The mean nearest-neighbour distance, density of states near the Fermi level and density given here for 11 crystals of two elements were obtained by calculation, with PBEsol as the method and GPAW 26.7.0 as the code. No calculation is needed for the mean atomic mass, since it follows from the formula alone.

| crystal | structure | mean atomic mass (u) | mean nearest-neighbour distance (Å) | DOS within 0.2 eV of the Fermi level (states/eV per atom) | density (g/cm³) |
|---|---|---|---|---|---|
| RuSi | NiAs type | 64.58 | 2.42 | 0.5 | 7.7 |
| TiSe | Pnma | 63.42 | 2.51 | 0.5 | 6.3 |
| Al4Mo | Immm | 40.78 | 2.53 | 0.5 | 3.8 |
| BeAu | CsCl type | 102.99 | 2.55 | 0.2 | 13.5 |
| TaSi | rock salt | 104.52 | 2.55 | 0.6 | 10.4 |
| NiMo5 | P-6m2 | 89.74 | 2.66 | 1.1 | 10.1 |
| LiTi | P4/nmm | 27.40 | 2.77 | 0.9 | 2.5 |
| Ti3Zn | Pmm2 | 52.25 | 2.77 | 1.0 | 5.5 |
| In2Cu | Cmmm | 97.73 | 2.80 | 0.4 | 8.2 |
| MgTi | CsCl type | 36.09 | 2.88 | 0.8 | 3.3 |
| YNb | CsCl type | 90.91 | 3.07 | 1.8 | 6.7 |

Among all entries, BeAu shows the highest density and LiTi the lowest density, with values of 13.5 g/cm³ and 2.5 g/cm³ respectively. Across the table, crystals with a higher mean atomic mass mostly have a higher density as well, although the link is not strict. A counterexample appears with TaSi and BeAu: with 104.52 u against 102.99 u, TaSi has the higher mean atomic mass, and still its density is lower, at 10.4 g/cm³ compared with 13.5 g/cm³. Although its atoms are heavier, TaSi is the less dense of the two because they take up more room, with a volume per atom of 16.7 Å³ against 12.7 Å³ for BeAu. Since density is the mean atomic mass divided by the volume per atom, the larger volume accounts for the difference. If the crystals that contain titanium are taken separately, their 4 values of density average 4.4 g/cm³, whereas the others average 8.6 g/cm³.